## Point defects in crystals that contain tungsten and their substitution energy and distance to the site's neighbours

Listed here are 8 point defects in crystals that contain tungsten with their substitution energy and distance to the site's neighbours, each obtained from a SevenNet-l3i5+D3(BJ) calculation in SevenNet 0.13.0.

```
crystal	crystal structure	defect	substitution energy (eV)	mean distance to neighbours (Å)
WMo3Se4S4	R3m	Sb-doped, cell of 24 atoms	1.354	2.71
WS2	P6_3/mmc	Lu-doped, cell of 24 atoms	-0.612	2.53
W3MoS8	Pmm2	Br-doped, cell of 24 atoms	0.843	2.59
W3MoTe2Se6	Pmm2	I-doped, cell of 24 atoms	0.017	2.71
WMoTeS3	P3m1	Fe-doped, cell of 24 atoms	0.994	2.47
W2Mo2Se7S	Pm	P-doped, cell of 24 atoms	0.505	2.42
WMoTe2S2	P3m1	Sb-doped, cell of 24 atoms	0.260	2.75
WMoSe2S2	P-6m2	Te-doped, cell of 24 atoms	0.911	2.71
```

For distance to the site's neighbours, the range runs from 2.42 Å for P-doped W2Mo2Se7S up to 2.75 Å for Sb-doped WMoTe2S2. Across these crystals, substitution energy does not follow distance to the site's neighbours in any obvious way.

Here the defects carry no charge, and the energies assume exchange of atoms with the pure elements.